This table summarises the ionisation energy and minimum direct gap of 15 films that contain germanium. Each value comes from a PBE0@PBE calculation run in GPAW 26.7.0. The crystal structures were relaxed beforehand with PBEsol.

```json
[
  {"crystal": "SiGeO4(010)", "crystal structure": "Cmmm", "film": "15.3 Å", "ionisation energy (eV)": 9.4, "minimum direct gap (eV)": 5.0},
  {"crystal": "MgGeN2(11-20)", "crystal structure": "P3m1", "film": "12.8 Å", "ionisation energy (eV)": 6.0, "minimum direct gap (eV)": 2.6},
  {"crystal": "GeO2(100)", "crystal structure": "P4_12_12", "film": "10.0 Å", "ionisation energy (eV)": 10.1, "minimum direct gap (eV)": 5.9},
  {"crystal": "Al4GeO8(001)", "crystal structure": "C2/m", "film": "15.1 Å", "ionisation energy (eV)": 8.4, "minimum direct gap (eV)": 4.6},
  {"crystal": "Si2Ge(110)", "crystal structure": "C2/m", "film": "11.1 Å, H-capped", "ionisation energy (eV)": 5.5, "minimum direct gap (eV)": 2.8},
  {"crystal": "SiGe(110)", "crystal structure": "zinc blende", "film": "3.9 Å, H-capped", "ionisation energy (eV)": 5.7, "minimum direct gap (eV)": 3.5},
  {"crystal": "ZrGeO4(001)", "crystal structure": "I4_1/a", "film": "7.9 Å", "ionisation energy (eV)": 9.2, "minimum direct gap (eV)": 6.7},
  {"crystal": "Si3Ge2(110)", "crystal structure": "C2/m", "film": "7.7 Å, H-capped", "ionisation energy (eV)": 5.6, "minimum direct gap (eV)": 2.9},
  {"crystal": "Si5Ge(010)", "crystal structure": "Imm2", "film": "5.8 Å, H-capped", "ionisation energy (eV)": 5.4, "minimum direct gap (eV)": 2.8},
  {"crystal": "Al2Ge2O7(001)", "crystal structure": "C2/c", "film": "9.1 Å", "ionisation energy (eV)": 9.8, "minimum direct gap (eV)": 6.2},
  {"crystal": "MgGeSe3(11-20)", "crystal structure": "R3c", "film": "9.9 Å", "ionisation energy (eV)": 5.9, "minimum direct gap (eV)": 2.4},
  {"crystal": "GeSnO4(001)", "crystal structure": "P-42_1m", "film": "18.3 Å", "ionisation energy (eV)": 7.6, "minimum direct gap (eV)": 2.5},
  {"crystal": "Ge3TeSeS(11-20)", "crystal structure": "P3m1", "film": "4.0 Å", "ionisation energy (eV)": 5.6, "minimum direct gap (eV)": 2.4},
  {"crystal": "MgGeO3(11-20)", "crystal structure": "R-3", "film": "9.9 Å", "ionisation energy (eV)": 8.7, "minimum direct gap (eV)": 5.1},
  {"crystal": "Si3GeSn2(100)", "crystal structure": "I-4m2", "film": "4.1 Å, H-capped", "ionisation energy (eV)": 5.6, "minimum direct gap (eV)": 2.8}
]
```

The 7 crystals that contain oxygen have a mean minimum direct gap of 5.1 eV, compared with 2.8 eV for the rest. On the whole, the minimum direct gap tends to rise with the ionisation energy. Compare GeSnO4(001) with Si3Ge2(110): the former has the higher ionisation energy, at 7.6 eV against 5.6 eV, but its minimum direct gap of 2.5 eV is smaller than the 2.9 eV of Si3Ge2(110).